Table of maximum shift of a host atom and defect formation energy for nitrogen interstitials

This table covers 9 nitrogen interstitials. Listed are maximum shift of a host atom and defect formation energy, calculated at the MACE-MPA-0+D3(BJ) level with MACE 0.3.16.

```
crystal   crystal structure                            defect  max. shift of a host atom (Å)  defect formation energy (eV)
SiGeN2O                  Cc  N interstitial, cell of 31 atoms                           1.42                          3.82
Si3Ge3N8                 R3  N interstitial, cell of 29 atoms                           0.95                          3.06
AlGaInN3               P3m1  N interstitial, cell of 25 atoms                           0.68                          2.55
AlGa2N3                P3m1  N interstitial, cell of 37 atoms                           0.68                          3.42
AlN                wurtzite  N interstitial, cell of 49 atoms                           0.63                          3.72
Bi4Te3                 R-3m  N interstitial, cell of 29 atoms                           0.63                          2.15
Sc5InN6                C2/m  N interstitial, cell of 25 atoms                           0.59                          3.41
Mg4HfN4               P-43m  N interstitial, cell of 37 atoms                           0.57                          1.34
Na3BN2               P2_1/c  N interstitial, cell of 25 atoms                           0.37                          2.01
```

- The table shows a tendency for defect formation energy to be higher where maximum shift of a host atom is larger.
- Compare the N interstitial in Si3Ge3N8 and the N interstitial in AlN: the N interstitial in Si3Ge3N8 has the larger maximum shift of a host atom (0.95 Å, 0.63 Å), yet its defect formation energy of 3.06 eV is lower than that of the N interstitial in AlN, 3.72 eV.
- Values of defect formation energy range from 1.34 eV for the N interstitial in Mg4HfN4 to 3.82 eV for the N interstitial in SiGeN2O.

Only neutral defects are considered. The atoms involved are exchanged with the pure elements.